For 8 crystals of space group Cm, the band gaps were calculated in GPAW at the MS2 level and are listed below. Structures used here had been relaxed beforehand with r2SCAN. The mean atomic mass is not a calculated result. It follows directly from the formula.

```
crystal        band gap (eV)  mean atomic mass (u)
In8AsP7                  0.9                 75.64
ZnGaCuSe3                0.3                 72.59
CoNi4Pt2RuSi8            0.0                 63.10
KPTeH2O3                 3.6                 30.96
NbWSi3Ge                 0.0                 72.27
Ga8AsP7                  1.8                 53.10
Al8AsP7                  1.9                 31.72
Sc2HfGeO7                4.9                 41.18
```

Each step in Al8AsP7 1.9 eV, Ga8AsP7 1.8 eV, In8AsP7 0.9 eV swaps one element for a heavier member of the same group, and each step lowers the band gap. Where band gap is larger, mean atomic mass is usually lower. Against the tendency, In8AsP7 shows a larger band gap than CoNi4Pt2RuSi8 (0.9 eV vs. 0.0 eV), while its mean atomic mass is higher (75.64 u vs. 63.10 u). Whether every crystal listed here can actually be made is not something these calculations establish. Some of them exist only on paper.